Crystals that contain tantalum, formation energy and volume per atom

This table holds calculated formation energy and volume per atom for 18 crystals that contain tantalum. The method was MACE-MPA-0+D3(BJ), and the program was MACE 0.3.16.

| crystal | structure | formation energy (eV/atom) | volume per atom (Å³) |
|---|---|---|---|
| LuTaO4 | P2/c | -3.524 | 11.788 |
| YTaO4 | P2/c | -3.485 | 12.440 |
| LaTaO4 | P2/c | -3.475 | 13.796 |
| ScTaO4 | P2/c | -3.413 | 11.755 |
| Ca2TaAlO6 | P4/mmm | -3.240 | 11.700 |
| TaAlO4 | P2/c | -3.141 | 10.162 |
| Ta2O5 | Cmmm | -3.020 | 14.053 |
| Ta2O5 | Pmmn | -3.020 | 14.054 |
| NaLiTa2O6 | Amm2 | -2.817 | 12.471 |
| KNaTa2O6 | R3 | -2.816 | 14.161 |
| RbLiTa2O6 | R32 | -2.768 | 12.490 |
| Na2TaNbO6 | P4/m | -2.733 | 12.103 |
| K2NaTaNb2O9 | Pm | -2.713 | 13.020 |
| Ca2TaBiO6 | P2_1/c | -2.702 | 13.993 |
| Ba2TaBiO6 | P2_1/c | -2.671 | 15.896 |
| TaPbSbO6 | F-43m | -2.096 | 13.932 |
| Ta2As3P | Cm | -0.560 | 17.174 |
| TaFeSb | half-Heusler | -0.238 | 16.773 |

Crystals with a higher formation energy mostly have a larger volume per atom as well. An exception is Na2TaNbO6. Its formation energy, -2.733 eV/atom, is higher than that of LaTaO4, -3.475 eV/atom, but its volume per atom, 12.103 Å³, is smaller than the 13.796 Å³ of LaTaO4. The formation energy hardly separates K2NaTaNb2O9 (-2.713 eV/atom) from Ba2TaBiO6 (-2.671 eV/atom). Their volumes per atom, 13.020 Å³ and 15.896 Å³, are clearly apart.